## Calculated surface energy and mean nearest-neighbour distance for films with (11-20) faces

Listed here are the surface energy and mean nearest-neighbour distance of 11 films with (11-20) faces. All values were obtained from SevenNet-l3i5 calculations run in SevenNet.

| crystal | crystal structure | film | surface energy (J/m²) | mean nearest-neighbour distance (Å) |
|---|---|---|---|---|
| Ru(11-20) | hcp | 6.8 Å | 3.3 | 2.6564 |
| FePd(11-20) | R-3m | 5.3 Å | 1.6 | 2.4624 |
| CoIrSi4(11-20) | R-3m | 3.9 Å | 1.3 | 2.2790 |
| CoPtSi4(11-20) | R-3m | 7.7 Å | 1.2 | 2.3231 |
| MnNiTe2(11-20) | R-3m | 7.6 Å | 0.5 | 2.6215 |
| In5As4P(11-20) | R3m | 6.5 Å | 0.5 | 2.6457 |
| In4P3N(11-20) | R3m | 8.1 Å | 0.5 | 2.3845 |
| MgBeO2(11-20) | P3m1 | 10.5 Å | 0.4 | 1.6840 |
| SnPbTe2(11-20) | R-3m | 6.9 Å | 0.4 | 3.0735 |
| MgBeSe2(11-20) | P3m1 | 9.7 Å | 0.3 | 2.2981 |
| HgZnTe2(11-20) | R3m | 9.1 Å | 0.1 | 2.6841 |

In this set of crystals, mean nearest-neighbour distance and surface energy do not appear to be related in any clear way. When only the 3 crystals that contain tellurium are considered, the mean surface energy is 0.3 J/m². The rest average 1.1 J/m². The highest surface energy in the table is found for Ru(11-20) (3.3 J/m²), and the lowest surface energy for HgZnTe2(11-20) (0.1 J/m²). The surface energy of Ru(11-20) (3.3 J/m²) and that of MnNiTe2(11-20) (0.5 J/m²) differ clearly, even though their mean nearest-neighbour distance is almost the same (2.6564 Å and 2.6215 Å).